## Mean nearest-neighbour distance, ionisation energy and minimum direct gap of films with (010) faces that contain oxygen

For 15 films with (010) faces that contain oxygen I give here the mean nearest-neighbour distance, ionisation energy and minimum direct gap. The values come from my own calculations with PBEsol, run in VASP 6.6.1.

| crystal | crystal structure | film | mean nearest-neighbour distance (Å) | ionisation energy (eV) | minimum direct gap (eV) |
|---|---|---|---|---|---|
| KClO3(010) | – | 11 Å, O at the surface | 1.74 | 6.787 | 5.1 |
| ZrHfO4(010) | P2_1/c | 4.8 Å | 1.96 | 7.627 | 4.3 |
| HfTiO4(010) | P2_1/m | 7.7 Å | 1.85 | 7.471 | 3.9 |
| SiO2(010) | Pna2_1 | 7.1 Å | 1.59 | 7.977 | 3.6 |
| LaYO3(010) | P2_1/m | 3.8 Å | 2.17 | 4.666 | 3.5 |
| LiLa2TaO6(010) | P2_1/c | 5.8 Å | 2.00 | 5.194 | 3.5 |
| TeO2(010) | P2_12_12_1 | 7.4 Å | 1.89 | 5.739 | 3.1 |
| SiGeO4(010) | Pc | 14.1 Å | 1.65 | 7.972 | 2.9 |
| Mg3Zn2O5(010) | Immm | 6.4 Å | 2.10 | 5.172 | 2.4 |
| SnSiO4(010) | P2_12_12 | 9.8 Å | 1.77 | 7.141 | 2.0 |
| Ta2O5(010) | Pmmn | 19.5 Å | 1.93 | 5.637 | 1.9 |
| Ca2PbO4(010) | Pbam | 4.9 Å | 2.17 | 5.071 | 1.9 |
| MgSnO2(010) | P2_1/m | 3.5 Å | 2.00 | 4.776 | 1.8 |
| MgZnO2(010) | Pmc2_1 | 11.2 Å | 1.93 | 5.204 | 1.7 |
| HfWN2O2(010) | Pc | 15.1 Å | 1.92 | 6.598 | 1.6 |

A near match in mean nearest-neighbour distance (1.93 Å for MgZnO2(010), 1.92 Å for HfWN2O2(010)) does not bring a match in ionisation energy, which is 5.204 eV and 6.598 eV respectively. Where one crystal has a larger mean nearest-neighbour distance than another, its ionisation energy is usually lower. Compare ZrHfO4(010) and TeO2(010). Although the mean nearest-neighbour distance of ZrHfO4(010) (1.96 Å) is larger than that of TeO2(010) (1.89 Å), the ionisation energy of ZrHfO4(010) (7.627 eV) is higher than that of TeO2(010) (5.739 eV).